Computed values of the band gaps are given for 12 crystals that contain hydrogen. We used PBE+D3(BJ) within VASP 6.6.1. The mean atomic mass column requires no calculation. The formula alone determines it.

| crystal | band gap (eV) | mean atomic mass (u) |
|---|---|---|
| SnH3 (R-3m) | 0.00 | 30.4 |
| RbZnH3 (cubic perovskite) | 0.00 | 30.8 |
| Sc12H (P1) | 0.00 | 41.6 |
| BiH2 (CdI2 type) | 0.00 | 70.3 |
| NaH (CsCl type) | 1.54 | 12.0 |
| H8SO6 (P1) | 3.01 | 9.1 |
| NaH (rock salt) | 3.88 | 12.0 |
| H15C2N3 (P1) | 3.91 | 4.1 |
| HBr (Cmc2_1) | 4.73 | 40.5 |
| BH12C4N (P-1) | 5.43 | 4.7 |
| BH12C3N (R3m) | 6.40 | 4.3 |
| H3C2N (Cmc2_1) | 6.44 | 6.8 |

The 4 crystals that contain carbon have a mean band gap of 5.54 eV. The remaining crystals average 1.65 eV. Crystals with a larger band gap tend to have a lower mean atomic mass. The trend is not strict. An exception appears for HBr and NaH (CsCl type). Their band gaps are 4.73 eV and 1.54 eV, so the band gap of HBr is larger. Their mean atomic masses are 40.5 u and 12.0 u, so the mean atomic mass of HBr is higher.